Computed Grüneisen parameter, Poisson's ratio and heat capacity at 300 K of selected crystals of space group Im-3m

Calculations with PET-OMAD-S in UPET 0.3.1 provide the Grüneisen parameter, Poisson's ratio and heat capacity at 300 K of the 7 crystals of space group Im-3m compiled below.

```
crystal   Grüneisen parameter at 300 K  Poisson's ratio  isobaric heat capacity at 300 K (J/(K·mol of atoms))
Al4CoRu3                           1.8             0.27                                                    22
Al4NiOs3                           1.8             0.28                                                    22
Al4CoOs3                           1.8             0.28                                                    22
Mg4AuRh3                           1.9             0.30                                                    23
Al4NiRh3                           2.0             0.32                                                    23
Al4Ni3Rh                           2.1             0.37                                                    23
LiSc3Pd4                           2.0             0.37                                                    24
```

A higher Poisson's ratio generally goes with a larger Grüneisen parameter in this set.